The Poisson's ratio, shear modulus, mean nearest-neighbour distance and elastic constant C11 of 9 elemental crystals are given in the table. All of them were obtained from calculations with r2SCAN+rVV10 in VASP.

| crystal | Poisson's ratio | shear modulus (GPa) | mean nearest-neighbour distance (Å) | C11 (GPa) |
|---|---|---|---|---|
| Sn (Pm-3m) | 0.352 | 18.71 | 3.0426 | 140 |
| Si (diamond) | 0.216 | 68.97 | 2.3518 | 169 |
| Pb (diamond) | 0.363 | 9.62 | 2.9839 | 40 |
| Ni (fcc) | 0.291 | 109.52 | 2.4537 | 318 |
| Pd (fcc) | 0.396 | 44.36 | 2.7558 | 229 |
| Ir (fcc) | 0.243 | 243.05 | 2.7195 | 645 |
| Ta (bcc) | 0.349 | 69.16 | 2.8597 | 281 |
| C (R-3m) | 0.205 | 122.58 | 1.4189 | 1110 |
| Ge (diamond) | 0.207 | 54.87 | 2.4543 | 129 |

The elastic constant C11 and the shear modulus mostly move together in this table, with a higher elastic constant C11 usually meaning a higher shear modulus. The tendency does not hold for Sn and Ge. Although Sn has a higher elastic constant C11 (140 GPa against 129 GPa), its shear modulus (18.71 GPa) is lower than that of Ge (54.87 GPa). Of the crystals in the table, C has the highest elastic constant C11 (1110 GPa) and Pb the lowest elastic constant C11 (40 GPa).